### Calculated defect formation energy, outward shift of the neighbours, maximum shift of a host atom and density of states near the Fermi level for point defects in crystals that contain rhodium

Here we list defect formation energy, outward shift of the neighbours, maximum shift of a host atom and density of states near the Fermi level for 16 point defects in crystals that contain rhodium. The calculations used r2SCAN and were run in the unnamed code.

| crystal | crystal structure | defect | defect formation energy (eV) | mean outward shift of neighbours (Å) | max. shift of a host atom (Å) | DOS within 0.4 eV of the Fermi level (states/eV per atom) |
|---|---|---|---|---|---|---|
| LaRh3B2 | P6/mmm | Rh-on-B antisite, cell of 36 atoms | 1.830 | 0.31 | 0.40 | 0.4 |
| LaLuRh6B4 | P6/mmm | Lu-on-Rh antisite, cell of 36 atoms | 1.546 | 0.26 | 0.71 | 0.3 |
| RhGe | Pnma | Ge-on-Rh antisite, cell of 32 atoms | 0.795 | 0.18 | 0.31 | 0.3 |
| ThRhSi3 | I4mm | Si vacancy (5-fold site), cell of 24 atoms | 1.672 | 0.15 | 0.21 | 0.4 |
| ThGaRh | P-62m | Th-on-Rh antisite (next to 3 Ga and 6 Th), cell of 27 atoms | 4.634 | 0.14 | 0.19 | 0.6 |
| AlRh | CsCl type | Al vacancy, cell of 31 atoms | 0.080 | 0.02 | 0.06 | 0.2 |
| RhRu11 | Amm2 | Ru vacancy (site 7 of 8), cell of 35 atoms | 2.790 | 0.00 | 0.04 | 0.9 |
| HfRh3 | Cu3Au type | Rh vacancy, cell of 31 atoms | 1.577 | −0.01 | 0.04 | 0.9 |
| NiRhAs | P4/nmm | Rh vacancy, cell of 23 atoms | 0.896 | −0.01 | 0.13 | 0.3 |
| Zr2Rh | I4/mcm | Rh vacancy, cell of 23 atoms | 3.062 | −0.02 | 0.03 | 1.2 |
| Pd2Rh | CdI2 type | Rh-on-Pd antisite, cell of 27 atoms | −0.096 | −0.02 | 0.03 | 1.6 |
| Al6CoRh2Ru3 | Cmmm | Al vacancy (14-fold site), cell of 35 atoms | 4.420 | −0.02 | 0.09 | 0.6 |
| PtRh | R-3m | Rh vacancy, cell of 31 atoms | 1.207 | −0.03 | 0.07 | 1.5 |
| Rh | P6_3/mmc | Rh vacancy (site 2 of 2), cell of 35 atoms | 1.903 | −0.04 | 0.05 | 1.5 |
| Pt5Rh3 | I4/mmm | Rh vacancy (next to 10 Pt and 2 Rh), −0.5% biaxial strain in the (001) plane, cell of 31 atoms | 0.714 | −0.04 | 0.05 | 1.5 |
| CaRh2 | cubic Laves | Rh-on-Ca antisite, cell of 24 atoms | 3.379 | −0.11 | 0.12 | 1.0 |

The outward shift of the neighbours is largest for the Rh-on-B antisite in LaRh3B2 and smallest for the Rh-on-Ca antisite in CaRh2. The values are 0.31 Å and −0.11 Å. The table shows a trend. Where the outward shift of the neighbours is larger, the density of states near the Fermi level is mostly lower. Compare the Rh-on-Pd antisite in Pd2Rh and the Rh-on-Ca antisite in CaRh2. The Rh-on-Pd antisite in Pd2Rh has the larger outward shift of the neighbours, −0.02 Å against −0.11 Å. But its density of states near the Fermi level is higher, 1.6 states/eV per atom against 1.0 states/eV per atom. Likewise, the Rh-on-B antisite in LaRh3B2 has a larger outward shift of the neighbours than the Al vacancy in AlRh, 0.31 Å against 0.02 Å, but a higher density of states near the Fermi level, 0.4 states/eV per atom against 0.2 states/eV per atom. The defects listed have no charge. Their energies use the pure elements as the source and sink of atoms.